Crystals that contain oxygen, with formation energy, volume per atom and band gap

The table lists formation energy, volume per atom and band gap for 13 crystals that contain oxygen. All values were calculated with r2SCAN in GPAW 26.7.0.

```json
[
  {"crystal": "SrHfAl2O6 (I-42m)", "formation energy (eV/atom)": -3.2597, "volume per atom (Å³)": 10.2, "band gap (eV)": 3.7},
  {"crystal": "Pb2SO (Pmma)", "formation energy (eV/atom)": -0.6948, "volume per atom (Å³)": 21.7, "band gap (eV)": 0.0},
  {"crystal": "La3AlO6 (Cmc2_1)", "formation energy (eV/atom)": -3.6155, "volume per atom (Å³)": 15.6, "band gap (eV)": 4.7},
  {"crystal": "Y2WO6 (Cmce)", "formation energy (eV/atom)": -3.1856, "volume per atom (Å³)": 12.9, "band gap (eV)": 0.9},
  {"crystal": "NbPbNO2 (P4/mmm)", "formation energy (eV/atom)": -1.6021, "volume per atom (Å³)": 13.3, "band gap (eV)": 0.2},
  {"crystal": "Ca2ZrSnO6 (Fm-3m)", "formation energy (eV/atom)": -2.9036, "volume per atom (Å³)": 13.3, "band gap (eV)": 4.6},
  {"crystal": "HfSnO4 (I4_1/amd)", "formation energy (eV/atom)": -2.5704, "volume per atom (Å³)": 12.9, "band gap (eV)": 3.3},
  {"crystal": "Ba3GeO (Pm-3m)", "formation energy (eV/atom)": -1.4352, "volume per atom (Å³)": 31.5, "band gap (eV)": 0.0},
  {"crystal": "ZnCuO2 (P4/mmm)", "formation energy (eV/atom)": -1.0292, "volume per atom (Å³)": 9.5, "band gap (eV)": 0.0},
  {"crystal": "FeO (rock salt)", "formation energy (eV/atom)": -1.1891, "volume per atom (Å³)": 9.8, "band gap (eV)": 0.0},
  {"crystal": "LiAlO2 (P6_3/mmc)", "formation energy (eV/atom)": -2.6832, "volume per atom (Å³)": 9.8, "band gap (eV)": 4.4},
  {"crystal": "V2MoO8 (Cmm2)", "formation energy (eV/atom)": -2.2683, "volume per atom (Å³)": 13.2, "band gap (eV)": 1.1},
  {"crystal": "HfTiPb2O6 (Imm2)", "formation energy (eV/atom)": -2.6273, "volume per atom (Å³)": 13.4, "band gap (eV)": 2.7}
]
```

The mean band gap is 4.3 eV for the 3 crystals that contain aluminium and 1.3 eV for all others. A tendency is seen: as the band gap rises, the formation energy mostly falls. The trend is not followed by HfSnO4 and Y2WO6. The band gap of HfSnO4 is larger (3.3 eV, against 0.9 eV for Y2WO6), while the formation energy of HfSnO4, at -2.5704 eV/atom, is higher than the -3.1856 eV/atom of Y2WO6.